# Table of mean nearest-neighbour distances, crystals of space group P2/m

The table below lists mean nearest-neighbour distances for 17 crystals of space group P2/m, calculated with WC in SIESTA. Mean atomic mass is fixed by composition and is listed for reference, not as a result.

| crystal | mean atomic mass (u) | mean nearest-neighbour distance (Å) |
|---|---|---|
| ScGaInBN4 | 37.0 | 1.71 |
| Cu7AuO4 | 58.8 | 1.85 |
| Cu7AgO4 | 51.4 | 1.86 |
| AlGaAg2O4 | 47.1 | 1.98 |
| WMoN | 97.9 | 2.15 |
| YAl2InN4 | 39.2 | 2.15 |
| TiNb7N8 | 50.6 | 2.16 |
| Nb7MoN8 | 53.6 | 2.17 |
| HfNb7N8 | 58.8 | 2.17 |
| ZrNb7N8 | 53.4 | 2.18 |
| HfNb2MoN4 | 64.5 | 2.21 |
| YScGaInN4 | 46.8 | 2.22 |
| YSc2InN4 | 43.7 | 2.28 |
| BaCaSi4 | 48.3 | 2.63 |
| BaNaSi4 | 45.4 | 2.63 |
| BaLaSi4 | 64.8 | 2.65 |
| In4Sb3I3 | 120.5 | 2.95 |

In this set, mean nearest-neighbour distance does not follow mean atomic mass in any clear way. Mean nearest-neighbour distance ranges from 1.71 Å for ScGaInBN4 to 2.95 Å for In4Sb3I3. The substitution series TiNb7N8 2.16 Å, ZrNb7N8 2.18 Å, HfNb7N8 2.17 Å shows no steady direction in mean nearest-neighbour distance.